Here we look at 12 films with (11-20) faces that contain nitrogen. Their work function and density of states near the Fermi level were calculated in VASP with LDA, and the table below shows the results. All calculations start from structures that were relaxed with PBE in a previous step.

| crystal | crystal structure | film | work function (eV) | DOS within 0.2 eV of the Fermi level (states/eV per atom) |
|---|---|---|---|---|
| WN(11-20) | – | 7 Å, W at the surface | 4.8 | 0.65 |
| Ta3Mo2N5(11-20) | – | 7 Å, Mo at the surface | 4.8 | 0.65 |
| TaN(11-20) | – | 7 Å, Ta at the surface | 4.7 | 0.55 |
| W3Mo2N5(11-20) | – | 7 Å, Mo at the surface | 4.6 | 0.57 |
| TiSiN2(11-20) | R-3m | 6.9 Å | 4.4 | 0.39 |
| Cr2W3N5(11-20) | – | 7 Å, Cr at the surface | 4.4 | 0.57 |
| NbN(11-20) | WC type | 7.4 Å | 4.3 | 0.59 |
| Ta3Nb2N5(11-20) | – | 7 Å, Nb at the surface | 4.3 | 0.54 |
| TaWN2(11-20) | P3m1 | 9.2 Å | 4.1 | 0.45 |
| ZrTiN2(11-20) | P-6m2 | 6.2 Å | 3.7 | 0.57 |
| HfMoN2(11-20) | P-6m2 | 3.6 Å | 3.6 | 0.68 |
| HfWN2(11-20) | P-6m2 | 3.7 Å | 3.5 | 0.59 |

The density of states near the Fermi level is highest for HfMoN2(11-20), at 0.68 states/eV per atom, and lowest for TiSiN2(11-20), at 0.39 states/eV per atom. For this set of crystals, the density of states near the Fermi level neither rises nor falls in any recognisable way with the work function. Averaged over the 3 crystals that contain molybdenum, the density of states near the Fermi level comes to 0.63 states/eV per atom, compared with 0.54 states/eV per atom for the rest of the table.